## Substitution energy and maximum gap near the Fermi level across antimony-doped crystals that contain germanium

So what we're looking at is substitution energy and maximum gap near the Fermi level for 18 antimony-doped crystals that contain germanium, all calculated with r2SCAN in VASP 6.6.1.

| crystal | crystal structure | defect | substitution energy (eV) | max. gap near the Fermi level (eV) |
|---|---|---|---|---|
| SiGeO4 | Cmmm | Sb-doped, cell of 24 atoms | 3.959 | 2.6 |
| SiGe3O8 | Pmmm | Sb-doped, cell of 48 atoms | 3.724 | 2.5 |
| GeC | R3m | Sb-doped, cell of 30 atoms | 3.477 | 2.2 |
| ZrHfGe2O8 | I-4 | Sb-doped, cell of 24 atoms | 2.888 | 2.5 |
| SiGe2SnO8 | Imm2 | Sb-doped, cell of 36 atoms | 2.638 | 1.9 |
| SiGeSnN4 | P2_1/m | Sb-doped, cell of 28 atoms | 2.263 | 1.7 |
| Si5Ge2SnC4 | R3 | Sb-doped, cell of 24 atoms | 1.901 | 0.4 |
| GeCS4 | I-4 | Sb-doped, cell of 30 atoms | 1.562 | 0.9 |
| Be2SiGeP4 | I-4 | Sb-doped, cell of 32 atoms | 1.489 | 0.8 |
| Si5Ge9 | R3m | Sb-doped, cell of 42 atoms | 1.219 | 0.7 |
| Si3Ge2 | R-3m | Sb-doped, cell of 30 atoms | 1.208 | 0.5 |
| Si7Ge9 | P3m1 | Sb-doped, cell of 48 atoms | 1.162 | 0.3 |
| Si3Ge | Pmc2_1 | Sb-doped, cell of 32 atoms | 1.160 | 0.3 |
| Si5Ge7 | C2 | Sb-doped, cell of 36 atoms | 1.123 | 0.8 |
| Si9Ge | I-4 | Sb-doped, cell of 30 atoms | 1.111 | 0.7 |
| Si4Ge3Sn | Cm | Sb-doped, cell of 32 atoms | 0.630 | 0.5 |
| Mg8SiGe3 | Pm-3m | Sb-doped, cell of 24 atoms | 0.205 | 0.3 |
| Ca3GeO | Imma | Sb-doped, cell of 30 atoms | -0.525 | 0.4 |

Among these crystals, Sb-doped SiGeO4 has the highest substitution energy, 3.959 eV, while Sb-doped Ca3GeO has the lowest, -0.525 eV. Now compare substitution energy with maximum gap near the Fermi level: crystals with a higher substitution energy mostly have a larger maximum gap near the Fermi level too. Against the trend, Sb-doped Si5Ge2SnC4 has a higher substitution energy than Sb-doped Si5Ge7, 1.901 eV against 1.123 eV, and a maximum gap near the Fermi level that is smaller, 0.4 eV against 0.8 eV. For the substitution energy, the 5 crystals that contain oxygen give a mean of 2.537 eV, and all the others a mean of 1.424 eV. So the defects are taken as neutral, and each energy refers to atoms being exchanged with the pure elements.